Computed values of maximum gap near the Fermi level, change in volume per atom and distance to the site's neighbours for point defects in crystals that contain sulfur

The following values of maximum gap near the Fermi level, change in volume per atom and distance to the site's neighbours were obtained from PBE+D3(BJ) calculations in GPAW 26.7.0 for 9 point defects in crystals that contain sulfur.

```
crystal    crystal structure                                                              defect  max. gap near the Fermi level (eV)  change in volume (%)  mean distance to neighbours (Å)
Mo2TeSeS2               P3m1  Nb-doped, −3% biaxial strain in the (0001) plane, cell of 24 atoms                                 0.4                 0.261                            2.400
WSeS                   P-6m2                                          Mo-doped, cell of 24 atoms                                 0.8                −0.083                            2.421
Ga2SeS                  P3m1                                          As-doped, cell of 48 atoms                                 0.6                 0.154                            2.424
Mo2SeS3                   Cm                                                            12.5% Ta                                 0.5                 0.591                            2.470
Ga2CS                    R3m                                          Se-doped, cell of 28 atoms                                 0.9                 1.094                            2.492
WMo3S8                  Pmm2                                          Se-doped, cell of 24 atoms                                 0.8                 0.938                            2.526
GaInS2                 P-6m2                                          Sn-doped, cell of 32 atoms                                 0.7                 1.310                            2.570
ZrHfS4                 P-3m1                                          Se-doped, cell of 24 atoms                                 0.7                 0.867                            2.667
HfS2               CdI2 type   I-doped, −3% biaxial strain in the (0001) plane, cell of 27 atoms                                 0.6                 3.118                            2.889
```

Of all crystals listed, I-doped HfS2 has the largest change in volume per atom (3.118 %), while Mo-doped WSeS has the smallest (−0.083 %). In most cases, the crystals with a larger change in volume per atom are also those with a larger distance to the site's neighbours. The tendency does not hold for every pair. For Se-doped Ga2CS, the change in volume per atom is larger than for Se-doped ZrHfS4 (1.094 % and 0.867 %), but the distance to the site's neighbours is smaller (2.492 Å and 2.667 Å). Averaged over the 4 crystals that contain selenium, the change in volume per atom is 0.231 %. For the remaining crystals the mean is 1.465 %.